For 10 crystals that contain zirconium, VASP calculations at the PBE+D3(BJ) level give the density and mean nearest-neighbour distance shown below.

```
crystal	structure	density (g/cm³)	mean nearest-neighbour distance (Å)
ZrHfTiSnS8	P2/m	4.6	2.5040
ZrHf2Te3Se3	P3m1	7.4	2.7383
ZrPtSe2S2	P3m1	6.4	2.5367
ZrW3Se4S4	P-6m2	7.7	2.5116
ZrPtS4	P-3m1	5.9	2.4718
ZrHfTi2S8	P2/m	4.3	2.4497
ZrWTe2Se2	P3m1	8.1	2.7058
ZrHfTe3Se	P3m1	7.4	2.8109
ZrBr2Cl2	P2	3.5	2.4664
ZrHfTi2Se8	P2/m	6.2	2.5837
```

As mean nearest-neighbour distance rises, density mostly rises too. Compare ZrHfTe3Se with ZrWTe2Se2. With 2.8109 Å, ZrHfTe3Se has the larger mean nearest-neighbour distance (against 2.7058 Å), yet its density of 7.4 g/cm³ is lower than the 8.1 g/cm³ of ZrWTe2Se2. ZrHfTi2Se8 likewise runs against the trend. Its mean nearest-neighbour distance of 2.5837 Å is larger than the 2.5116 Å of ZrW3Se4S4, while its density of 6.2 g/cm³ is lower than the 7.7 g/cm³ of ZrW3Se4S4. The largest mean nearest-neighbour distance belongs to ZrHfTe3Se (2.8109 Å), the smallest to ZrHfTi2S8 (2.4497 Å).